# Calculated density of states near the Fermi level, net spin moment per atom and degree of spin polarisation near the Fermi level of crystals of two elements

Below, the density of states near the Fermi level, net spin moment per atom and degree of spin polarisation near the Fermi level are listed for 10 crystals of two elements. These values were obtained from calculations with AM05 in SIESTA. All structures used here had first been relaxed with PBEsol. The mean atomic mass is not a result of the calculations but follows directly from the formula.

```json
[
  {"crystal": "CoAg", "structure": "WC type", "DOS within 0.2 eV of the Fermi level (states/eV per atom)": 1.3, "mean atomic mass (u)": 83, "net moment per atom (μB)": 0.826, "degree of spin polarisation (%)": 75},
  {"crystal": "CoPd", "structure": "P3m1", "DOS within 0.2 eV of the Fermi level (states/eV per atom)": 0.9, "mean atomic mass (u)": 83, "net moment per atom (μB)": 1.067, "degree of spin polarisation (%)": 68},
  {"crystal": "VSe2", "structure": "Imma", "DOS within 0.2 eV of the Fermi level (states/eV per atom)": 0.4, "mean atomic mass (u)": 70, "net moment per atom (μB)": 0.330, "degree of spin polarisation (%)": 96},
  {"crystal": "FeAs", "structure": "Pnma", "DOS within 0.2 eV of the Fermi level (states/eV per atom)": 0.8, "mean atomic mass (u)": 65, "net moment per atom (μB)": 0.239, "degree of spin polarisation (%)": 64},
  {"crystal": "FeAs", "structure": "NiAs type", "DOS within 0.2 eV of the Fermi level (states/eV per atom)": 1.0, "mean atomic mass (u)": 65, "net moment per atom (μB)": 0.460, "degree of spin polarisation (%)": 37},
  {"crystal": "YCo5", "structure": "P6/mmm", "DOS within 0.2 eV of the Fermi level (states/eV per atom)": 1.6, "mean atomic mass (u)": 64, "net moment per atom (μB)": 1.133, "degree of spin polarisation (%)": 74},
  {"crystal": "Fe3Ni2", "structure": "C2/m", "DOS within 0.2 eV of the Fermi level (states/eV per atom)": 1.1, "mean atomic mass (u)": 57, "net moment per atom (μB)": 1.764, "degree of spin polarisation (%)": 46},
  {"crystal": "FeP", "structure": "Pnma", "DOS within 0.2 eV of the Fermi level (states/eV per atom)": 0.5, "mean atomic mass (u)": 43, "net moment per atom (μB)": 0.164, "degree of spin polarisation (%)": 40},
  {"crystal": "FeSi", "structure": "zinc blende", "DOS within 0.2 eV of the Fermi level (states/eV per atom)": 1.5, "mean atomic mass (u)": 42, "net moment per atom (μB)": 0.470, "degree of spin polarisation (%)": 68},
  {"crystal": "MnN", "structure": "wurtzite", "DOS within 0.2 eV of the Fermi level (states/eV per atom)": 0.8, "mean atomic mass (u)": 34, "net moment per atom (μB)": 0.597, "degree of spin polarisation (%)": 41}
]
```

Where the net spin moment per atom is larger, the density of states near the Fermi level is mostly higher too. Against this tendency, CoPd has a larger net spin moment per atom than FeSi (1.067 μB against 0.470 μB) and still a lower density of states near the Fermi level (0.9 states/eV per atom against 1.5 states/eV per atom).